Calculated band gap and formation energy of crystals of space group P3m1 that contain selenium

We begin with a table of 8 crystals of space group P3m1 that contain selenium and their band gap and formation energy. The values come from calculations with PBE, carried out in GPAW 26.7.0. The mean atomic mass in the table is not a result of the calculations. It follows directly from the formula.

| crystal | band gap (eV) | formation energy (eV/atom) | mean atomic mass (u) |
|---|---|---|---|
| GaAuSe2 | 0.000 | −0.24 | 106.2 |
| Bi8Se3S | 0.000 | −0.15 | 161.7 |
| InAgSeO | 0.000 | −0.46 | 79.4 |
| Cu6Te2SeS3 | 0.000 | −0.11 | 67.6 |
| Cd8Te3SeS4 | 0.168 | −0.54 | 93.1 |
| Zn5PbTe5Se | 0.210 | −0.42 | 104.3 |
| Cd5PbSe6 | 0.795 | −0.58 | 103.6 |
| Mg3Se2S | 2.607 | −1.31 | 43.8 |

Crystals with a larger band gap tend to have a lower formation energy. An exception is Zn5PbTe5Se. Its band gap (0.210 eV) is larger than that of InAgSeO (0.000 eV), while its formation energy (−0.42 eV/atom) is higher than that of InAgSeO (−0.46 eV/atom).